### Net spin moment per atom and density of states near the Fermi level of single layers that contain bromine

The values in the following table are the net spin moment per atom and density of states near the Fermi level of 14 single layers that contain bromine. I obtained them from PBEsol calculations carried out in GPAW.

| crystal | net moment per atom (μB) | DOS within 0.2 eV of the Fermi level (states/eV per atom) |
|---|---|---|
| TiPbPBr | 0.10 | 0.8 |
| CrNiBr6 | 0.25 | 0.8 |
| Ti2Br3Cl3 | 0.25 | 0.5 |
| CuBrCl | 0.33 | 1.1 |
| Zn3FeBr8 | 0.33 | 0.4 |
| CrNiS2Br2 | 0.46 | 0.4 |
| CrCoS2Br2 | 0.49 | 0.2 |
| VBrO | 0.67 | 0.8 |
| MgFeBr3Cl | 0.67 | 0.7 |
| CdFePBr | 0.77 | 0.5 |
| VFeBr6 | 0.77 | 1.5 |
| MnFePBr | 0.93 | 0.6 |
| MnCrS2Br2 | 1.14 | 0.5 |
| MnBrO | 1.33 | 0.4 |

Sorting the crystals by net spin moment per atom brings no clear order into their density of states near the Fermi level. No crystal here exceeds the net spin moment per atom of MnBrO, which is 1.33 μB, and none falls below that of TiPbPBr, which is 0.10 μB.